Electron affinity and ionisation energy of films with (11-20) faces that contain oxygen

Take 7 films with (11-20) faces that contain oxygen. Their electron affinity and ionisation energy, as listed below, were obtained from RPBE calculations in SIESTA. The atoms were not relaxed in these runs. That step had been done before, with PBEsol.

| crystal | crystal structure | film | electron affinity (eV) | ionisation energy (eV) |
|---|---|---|---|---|
| AlGaO3(11-20) | R3c | 9.8 Å | 4.53 | 6.89 |
| TaCuO3(11-20) | R-3c | 10.3 Å | 4.17 | 5.47 |
| MgScGaO4(11-20) | R3m | 8.2 Å | 2.19 | 5.40 |
| LaMg2TaO6(11-20) | R-3 | 8.4 Å | 1.74 | 5.21 |
| NaScO2(11-20) | R-3m | 9.4 Å | 0.69 | 4.09 |
| LaLuY2O6(11-20) | P3m1 | 7.4 Å | 0.69 | 3.85 |
| NaMoO2(11-20) | R-3m | 5.6 Å | 1.54 | 1.62 |

Put the electron affinity next to the ionisation energy. Where the electron affinity is larger, the ionisation energy is mostly higher as well. Compare NaMoO2(11-20) with NaScO2(11-20). The electron affinity is 1.54 eV for NaMoO2(11-20) and 0.69 eV for NaScO2(11-20). The ionisation energy is 1.62 eV for NaMoO2(11-20) and 4.09 eV for NaScO2(11-20). So here the trend breaks, since the ionisation energy of NaMoO2(11-20) is lower.